Below are the calculated surface energy and work function of 11 films with (11-20) faces. All values come from PBEsol calculations in GPAW 26.7.0.

```json
[
  {"crystal": "NiSe(11-20)", "crystal structure": "R3m", "film": "9.8 Å", "surface energy (J/m²)": 0.708, "work function (eV)": 5.00},
  {"crystal": "SiC(11-20)", "crystal structure": "P3m1", "film": "4.6 Å", "surface energy (J/m²)": 2.662, "work function (eV)": 4.88},
  {"crystal": "SiPbC2(11-20)", "crystal structure": "R3m", "film": "5.1 Å", "surface energy (J/m²)": 1.163, "work function (eV)": 4.79},
  {"crystal": "AuPdSn2(11-20)", "crystal structure": "P-3m1", "film": "4.2 Å", "surface energy (J/m²)": 0.836, "work function (eV)": 4.42},
  {"crystal": "CuPtSn2(11-20)", "crystal structure": "P-3m1", "film": "6.2 Å", "surface energy (J/m²)": 1.124, "work function (eV)": 4.36},
  {"crystal": "MgTiNi2Bi2(11-20)", "crystal structure": "R3m", "film": "6.4 Å", "surface energy (J/m²)": 1.228, "work function (eV)": 4.28},
  {"crystal": "NbMoN2(11-20)", "crystal structure": "P-6m2", "film": "4.4 Å", "surface energy (J/m²)": 2.187, "work function (eV)": 4.08},
  {"crystal": "VAl(11-20)", "crystal structure": "WC type", "film": "8.2 Å", "surface energy (J/m²)": 2.164, "work function (eV)": 4.01},
  {"crystal": "Nb2CN(11-20)", "crystal structure": "P3m1", "film": "8.1 Å", "surface energy (J/m²)": 1.732, "work function (eV)": 3.90},
  {"crystal": "TaCu(11-20)", "crystal structure": "R-3m", "film": "8.3 Å", "surface energy (J/m²)": 2.177, "work function (eV)": 3.80},
  {"crystal": "BaAlSi(11-20)", "crystal structure": "P-6m2", "film": "10.7 Å", "surface energy (J/m²)": 0.935, "work function (eV)": 3.27}
]
```

For these crystals, the work function and the surface energy appear unrelated. The surface energy ranges from 0.708 J/m² for NiSe(11-20) to 2.662 J/m² for SiC(11-20).